### Results for films with (010) faces: density of states near the Fermi level, work function and surface energy

This table gives calculated values of the density of states near the Fermi level, work function and surface energy for 7 films with (010) faces. The calculations used PBE and were carried out in Quantum ESPRESSO 7.5.

```
crystal        crystal structure    film  DOS within 0.2 eV of the Fermi level (states/eV per atom)  work function (eV)  surface energy (J/m²)
Mg5Cd(010)                  C2/m   9.5 Å                                                       0.45                3.50                   0.72
Ag3O4(010)                P2_1/c  13.9 Å                                                       0.62                6.16                   0.90
TaNb3O8(010)                Cmmm  10.5 Å                                                       0.45                3.74                   0.90
ZrHf2CN2(010)               Imm2   6.9 Å                                                       0.29                2.56                   1.52
HfNbC2(010)                 Pmmn   4.6 Å                                                       0.41                3.25                   1.74
TaW2Mo2(010)                Fmm2   6.8 Å                                                       1.02                4.77                   3.02
W5Mo(010)                   Cmmm   4.5 Å                                                       1.03                4.54                   3.04
```

As a rule, though with some deviations, the crystals whose density of states near the Fermi level is higher are also those whose work function is larger. A counterexample is provided by W5Mo(010) and Ag3O4(010). With a density of states near the Fermi level of 1.03 states/eV per atom, W5Mo(010) exceeds the 0.62 states/eV per atom of Ag3O4(010) in this respect, yet its work function is smaller: 4.54 eV, as opposed to 6.16 eV for Ag3O4(010). The largest work function in the table belongs to Ag3O4(010), with 6.16 eV. The smallest work function is that of ZrHf2CN2(010), with 2.56 eV.